This table covers 10 crystals of space group P-6m2. The columns give density and mean nearest-neighbour distance, calculated with PET-MAD-S 1.6 in UPET 0.3.1. The mean atomic mass follows directly from the formula. It was not calculated.

```
crystal,mean atomic mass (u),density (g/cm³),mean nearest-neighbour distance (Å)
HfTaN2,96.86,14.662,2.215
Hf2TaN3,96.66,14.140,2.250
W2MoN3,84.28,13.838,2.167
TaNbCo6,78.43,11.141,2.463
CoNi4Cu5,61.14,9.393,2.466
Ni4SiGe,55.91,8.386,2.326
BaSb,129.55,5.051,3.292
BaAs,106.13,4.890,2.987
Ba3SeS2,92.51,4.503,3.223
BaP,84.15,4.226,2.821
```

HfTaN2 has the highest density in the table, 14.662 g/cm³. The lowest density belongs to BaP, with 4.226 g/cm³. Sorted by mean nearest-neighbour distance, the crystals show a mostly falling density. A crystal with a larger mean nearest-neighbour distance usually has a lower density. BaSb does not follow this. Its mean nearest-neighbour distance is larger than that of BaP, 3.292 Å against 2.821 Å. Yet its density is higher: 5.051 g/cm³ against 4.226 g/cm³. The crystals that contain nitrogen number 3. Their density is 14.213 g/cm³ on average, against 6.799 g/cm³ for the others. Series with one element moving down a group: BaP 4.226 g/cm³, BaAs 4.890 g/cm³, BaSb 5.051 g/cm³. The density rises at each step.